Computed volume per atom and density for crystals of two elements

For 9 crystals of two elements, the volume per atom and density given here were obtained from PW91 calculations carried out with GPAW. The mean atomic mass is fixed by the formula of each crystal and is therefore not a calculated quantity.

\begin{tabular}{lrrrr}
\hline
crystal & structure & mean atomic mass (u) & volume per atom (Å³) & density (g/cm³) \\
\hline
CdSe & wurtzite & 95.69 & 29.5 & 5.4 \\
SnSb & rock salt & 120.23 & 29.4 & 6.8 \\
SnSe2 & CdI2 type & 92.22 & 28.4 & 5.4 \\
NbIr & P4/mmm & 142.56 & 16.1 & 14.8 \\
TaRu & CsCl type & 141.01 & 15.9 & 14.7 \\
SnO2 & rutile & 50.24 & 12.4 & 6.7 \\
FeO & rock salt & 35.92 & 10.0 & 6.0 \\
CuO & WC type & 39.77 & 9.6 & 6.8 \\
CuO & CsCl type & 39.77 & 9.2 & 7.2 \\
\hline
\end{tabular}

Of all the crystals in the table, CdSe shows the largest volume per atom (29.5 Å³) and CuO (CsCl type) the smallest (9.2 Å³). The volume per atom and the mean atomic mass tend to rise together: where the volume per atom is larger, the mean atomic mass is mostly higher too. The tendency does not hold for every pair. CdSe has the larger volume per atom (29.5 Å³ against 16.1 Å³ for NbIr), yet its mean atomic mass of 95.69 u is lower than that of NbIr, at 142.56 u. Averaged over the 4 entries that contain oxygen, the volume per atom is 10.3 Å³, compared with 23.9 Å³ for the rest.